### Crystals that contain selenium compared by c-axis product of resistivity and mean free path and mean nearest-neighbour distance

Here are 17 crystals that contain selenium with their c-axis product of resistivity and mean free path and mean nearest-neighbour distance, all calculated with PBEsol in VASP.

```json
[
  {"crystal": "ScSe (NiAs type)", "c-axis product of resistivity and mean free path (×10⁻¹⁶ Ω m²)": 10.821, "mean nearest-neighbour distance (Å)": 2.716},
  {"crystal": "Sc2GeSe (R-3m)", "c-axis product of resistivity and mean free path (×10⁻¹⁶ Ω m²)": 40.816, "mean nearest-neighbour distance (Å)": 2.702},
  {"crystal": "TaPbSe2 (P-6m2)", "c-axis product of resistivity and mean free path (×10⁻¹⁶ Ω m²)": 53.941, "mean nearest-neighbour distance (Å)": 2.691},
  {"crystal": "Sc2AsSe (R-3m)", "c-axis product of resistivity and mean free path (×10⁻¹⁶ Ω m²)": 16.454, "mean nearest-neighbour distance (Å)": 2.687},
  {"crystal": "NaTiSe2 (R-3m)", "c-axis product of resistivity and mean free path (×10⁻¹⁶ Ω m²)": 157.400, "mean nearest-neighbour distance (Å)": 2.670},
  {"crystal": "RbSe2 (I4/mmm)", "c-axis product of resistivity and mean free path (×10⁻¹⁶ Ω m²)": 10.654, "mean nearest-neighbour distance (Å)": 2.636},
  {"crystal": "KCu2Se2 (I4/mmm)", "c-axis product of resistivity and mean free path (×10⁻¹⁶ Ω m²)": 95.867, "mean nearest-neighbour distance (Å)": 2.625},
  {"crystal": "PdSe (NiAs type)", "c-axis product of resistivity and mean free path (×10⁻¹⁶ Ω m²)": 8.135, "mean nearest-neighbour distance (Å)": 2.620},
  {"crystal": "PdTeSe (P3m1)", "c-axis product of resistivity and mean free path (×10⁻¹⁶ Ω m²)": 16.104, "mean nearest-neighbour distance (Å)": 2.598},
  {"crystal": "LiTiSe2 (P-3m1)", "c-axis product of resistivity and mean free path (×10⁻¹⁶ Ω m²)": 40.576, "mean nearest-neighbour distance (Å)": 2.593},
  {"crystal": "AlCu2Se2 (I4/mmm)", "c-axis product of resistivity and mean free path (×10⁻¹⁶ Ω m²)": 15.601, "mean nearest-neighbour distance (Å)": 2.588},
  {"crystal": "VSe (NiAs type)", "c-axis product of resistivity and mean free path (×10⁻¹⁶ Ω m²)": 7.056, "mean nearest-neighbour distance (Å)": 2.556},
  {"crystal": "KNi2Se2 (I4/mmm)", "c-axis product of resistivity and mean free path (×10⁻¹⁶ Ω m²)": 29.551, "mean nearest-neighbour distance (Å)": 2.542},
  {"crystal": "TlNi2Se2 (I4/mmm)", "c-axis product of resistivity and mean free path (×10⁻¹⁶ Ω m²)": 18.620, "mean nearest-neighbour distance (Å)": 2.535},
  {"crystal": "KCo2Se2 (I4/mmm)", "c-axis product of resistivity and mean free path (×10⁻¹⁶ Ω m²)": 41.200, "mean nearest-neighbour distance (Å)": 2.514},
  {"crystal": "TlCo2Se2 (I4/mmm)", "c-axis product of resistivity and mean free path (×10⁻¹⁶ Ω m²)": 32.922, "mean nearest-neighbour distance (Å)": 2.508},
  {"crystal": "RuSe2 (rutile)", "c-axis product of resistivity and mean free path (×10⁻¹⁶ Ω m²)": 32.285, "mean nearest-neighbour distance (Å)": 2.425}
]
```

Sorting by mean nearest-neighbour distance does not bring the c-axis product of resistivity and mean free path into any clear order in this set. VSe has the smallest c-axis product of resistivity and mean free path, 7.056 ×10⁻¹⁶ Ω m², and NaTiSe2 the largest, 157.400 ×10⁻¹⁶ Ω m².